### Calculated densities of states near the Fermi level of crystals that contain lead

The table lists the densities of states near the Fermi level of 10 crystals that contain lead, calculated with PBE in FLEUR. The geometries used here come from an earlier relaxation with PBEsol. No calculation is needed for the mean atomic mass, which follows from the formula.

```
crystal               DOS within 0.2 eV of the Fermi level (states/eV per atom)  mean atomic mass (u)
ZnPbSe2 (R-3m)                                                              0.0                 107.6
Mg2Pb (antifluorite)                                                        0.1                  85.3
LiPbAs (P4_2/mmc)                                                           0.2                  96.4
GePb2C (P-4m2)                                                              0.3                 124.8
ZnPbTeSe (Fmmm)                                                             0.3                 119.8
SiGePb (Imma)                                                               0.3                 102.6
SiPbBi2 (R3m)                                                               0.4                 163.3
PtPb4 (P4/nbm)                                                              0.5                 204.8
ZrPb3 (I4/mmm)                                                              0.6                 178.2
La2MgPb (P6_3/mmc)                                                          0.8                 127.3
```

La2MgPb has the highest density of states near the Fermi level in the table, 0.8 states/eV per atom, and ZnPbSe2 the lowest, 0.0 states/eV per atom. Crystals with a higher density of states near the Fermi level mostly have a higher mean atomic mass as well. Compare LiPbAs and ZnPbSe2. The density of states near the Fermi level is 0.2 states/eV per atom for LiPbAs and 0.0 states/eV per atom for ZnPbSe2, and the mean atomic mass is 96.4 u for LiPbAs and 107.6 u for ZnPbSe2. The crystal with the higher density of states near the Fermi level thus has the lower mean atomic mass, against the tendency.